The table below lists the volume per atom and basal-plane lattice thermal conductivity at 300 K of 13 crystals of three elements. All values were calculated with r2SCAN in VASP 6.6.1.

| crystal | volume per atom (Å³) | basal-plane lattice thermal conductivity at 300 K (W/(m K)) |
|---|---|---|
| Al2GaN3 (P4/nmm) | 8.63 | 25.1 |
| Mg2ZnO3 (I4/mmm) | 9.43 | 23.9 |
| MgHfN2 (R-3m) | 11.12 | 23.2 |
| Mg3BN3 (P4/mmm) | 10.61 | 19.4 |
| MgZn2O3 (P-3m1) | 9.60 | 9.6 |
| LiBeSb (P6_3mc) | 17.01 | 8.6 |
| Sr2CaO3 (P-3m1) | 16.11 | 8.3 |
| LiMgSb (P6_3mc) | 24.33 | 4.6 |
| KCdP (P4/nmm) | 25.82 | 3.4 |
| RbCdP (P4/nmm) | 27.70 | 3.2 |
| CsMgSb (P4/nmm) | 36.74 | 2.9 |
| Ca2MgTe3 (P-3m1) | 30.42 | 2.8 |
| CsCdP (P4/nmm) | 30.08 | 2.8 |

For the crystals KCdP 3.4 W/(m K), RbCdP 3.2 W/(m K), CsCdP 2.8 W/(m K), related by substitution of one element down a group of the periodic table, each step brings a decrease in the basal-plane lattice thermal conductivity at 300 K. The table shows a tendency for the volume per atom to decrease as the basal-plane lattice thermal conductivity at 300 K increases, such that crystals with a higher basal-plane lattice thermal conductivity at 300 K mostly have a smaller volume per atom. A counterexample is provided by MgHfN2 and MgZn2O3. With a basal-plane lattice thermal conductivity at 300 K of 23.2 W/(m K), MgHfN2 exceeds the 9.6 W/(m K) of MgZn2O3 in this respect, yet its volume per atom is larger: 11.12 Å³, as opposed to 9.60 Å³ for MgZn2O3.